Calculations with PBEsol in VASP were carried out for 13 point defects in crystals that contain calcium, and the resulting substitution energy and density of states near the Fermi level are collected in the table.

| crystal | crystal structure | defect | substitution energy (eV) | DOS within 0.4 eV of the Fermi level (states/eV per atom) |
|---|---|---|---|---|
| CaFe2As2 | I4/mmm | Co-doped, cell of 25 atoms | −0.21 | 0.62 |
| CaGaGe | P6_3/mmc | Al-doped, cell of 36 atoms | 0.61 | 0.21 |
| CaNi2 | cubic Laves | Sr-doped, cell of 24 atoms | 0.67 | 0.79 |
| CaNiH3 | cubic perovskite | Ti-doped, cell of 35 atoms | 1.89 | 0.21 |
| CaB3C3 | R3m | Ce-doped, cell of 28 atoms | −0.98 | 0.30 |
| Ca3NbO4 | Pm-3m | Mg-doped, cell of 32 atoms | 0.85 | 0.38 |
| CaBe2Ge2 | P4/nmm | Ga-doped, cell of 30 atoms | 0.57 | 0.17 |
| CaCuP | P6_3/mmc | Pb-doped, cell of 24 atoms | 2.62 | 0.29 |
| CaGe2 | P6_3mc | Zn-doped, cell of 24 atoms | 0.50 | 0.14 |
| CaSb2 | Cmcm | Pb-doped, cell of 24 atoms | 0.33 | 0.31 |
| CaCdAu2 | Heusler | Li-doped, cell of 32 atoms | 0.27 | 0.38 |
| CaYMg4 | F-43m | Mn-doped, cell of 24 atoms | 1.16 | 0.86 |
| CaPd5 | P6/mmm | Au-doped, cell of 36 atoms | −0.22 | 0.81 |

No clear relation between substitution energy and density of states near the Fermi level is seen in this table. In terms of substitution energy, Pb-doped CaCuP comes out on top with 2.62 eV, and Ce-doped CaB3C3 at the bottom with −0.98 eV. The defect energies refer to neutral defects, with atoms exchanged with the pure elements.